The formation energy, maximum zone-centre phonon frequency without LO shift and longitudinal speed of sound reported here for 13 crystals of three elements are calculated values. They were obtained with SevenNet, using SevenNet-0.

```
crystal           formation energy (eV/atom)  max. phonon at Γ, no LO shift (cm⁻¹)  longitudinal speed of sound (km/s)
AlC2N (P222_1)                         0.330                                   911                               11.09
Co6NiPt (P4/mmm)                      -0.011                                   237                                5.11
CuAuSn2 (Imm2)                        -0.111                                   177                                3.02
BaSrAl8 (Cmmm)                        -0.252                                   295                                4.56
TiTaMo2 (Imm2)                        -0.300                                   208                                4.93
Sn3TeSe2 (P-3m1)                      -0.403                                   161                                3.29
Zr6TiTe2 (P-62m)                      -0.424                                   164                                4.15
Nb3MoN4 (P-6m2)                       -0.781                                   577                                6.66
GePbO4 (Cmmm)                         -1.161                                   668                                5.33
Na2Sn2O3 (R-3m)                       -1.382                                   653                                3.38
Li3AsO4 (I4/mmm)                      -1.722                                   720                                7.08
Zr2GeO6 (C222)                        -2.625                                   943                                5.91
YTaO4 (P2_1)                          -3.206                                   764                                5.83
```

The longitudinal speed of sound is highest for AlC2N (11.09 km/s) and lowest for CuAuSn2 (3.02 km/s). Where the maximum zone-centre phonon frequency without LO shift is higher, the longitudinal speed of sound is mostly higher too. This trend is not followed by Na2Sn2O3 and Co6NiPt. For Na2Sn2O3, the maximum zone-centre phonon frequency without LO shift is 653 cm⁻¹ and the longitudinal speed of sound is 3.38 km/s, while for Co6NiPt they are 237 cm⁻¹ and 5.11 km/s. Thus the maximum zone-centre phonon frequency without LO shift of Na2Sn2O3 is higher, but its longitudinal speed of sound is lower. Averaged over the 3 crystals that contain tin, the longitudinal speed of sound is 3.23 km/s. For the other crystals, the average is 6.07 km/s.